Volume per atom and band gap of crystals that contain oxygen

Calculated values of the volume per atom and band gap for 8 crystals that contain oxygen are summarized below. The calculations used PBE as implemented in the unnamed plane-wave code. Only the mean atomic mass is not a computed quantity here, as it is determined by the formula.

| crystal | mean atomic mass (u) | volume per atom (Å³) | band gap (eV) |
|---|---|---|---|
| YVO3 (Pnma) | 37.6 | 11.3 | 0.00 |
| HfNbO4 (C2/m) | 55.9 | 13.5 | 0.00 |
| LaGdV2O6 (P4/mmm) | 49.4 | 11.6 | 0.00 |
| SrSnO3 (cubic perovskite) | 50.9 | 13.9 | 1.02 |
| HfSn3O8 (Pm) | 55.2 | 18.8 | 2.21 |
| TiSiO4 (Pmma) | 23.3 | 20.8 | 3.33 |
| MgH4Cl2O2 (C2/m) | 14.6 | 13.8 | 5.29 |
| SiO2 (P6_522) | 20.0 | 18.4 | 5.61 |

Crystals with a larger band gap tend to have a larger volume per atom as well, although the trend is not strict. Compared with HfSn3O8, MgH4Cl2O2 has a larger band gap (5.29 eV versus 2.21 eV) but a volume per atom that is smaller (13.8 Å³ versus 18.8 Å³), contrary to the general tendency. The volume per atom ranges from 11.3 Å³ for YVO3 to 20.8 Å³ for TiSiO4.